# Calculated transverse speed of sound and volume per atom of crystals of space group Pm-3m

The table below lists the transverse speed of sound and volume per atom of 12 crystals of space group Pm-3m, all calculated with PBE in GPAW.

```
crystal   transverse speed of sound (km/s)  volume per atom (Å³)
LaB6                                  5.29                  10.2
Fe3SnC                                3.98                  11.3
KNa3H4                                3.33                  16.5
Sc3GaC                                4.65                  17.9
Li4BrCl3                              2.81                  18.0
Sc3SnC                                4.17                  18.6
Sc3TlC                                3.66                  18.8
K3NaH4                                2.89                  20.8
Mg8SiSn3                              2.96                  25.0
Cd3PbSe4                              1.92                  25.1
ScPb3Se4                              1.74                  27.9
CaPb3Se4                              1.98                  29.2
```

Of the crystals in the table, LaB6 has the highest transverse speed of sound (5.29 km/s) and ScPb3Se4 has the lowest transverse speed of sound (1.74 km/s). The data suggest that the volume per atom tends to decrease as the transverse speed of sound increases, even if not every crystal follows this. Sc3SnC goes against this. Its transverse speed of sound is higher than that of KNa3H4 (4.17 km/s against 3.33 km/s), yet its volume per atom is larger (18.6 Å³ against 16.5 Å³). If the table is split into the 3 crystals that contain selenium and the remainder, the mean transverse speed of sound is 1.88 km/s for the first group and 3.75 km/s for the second.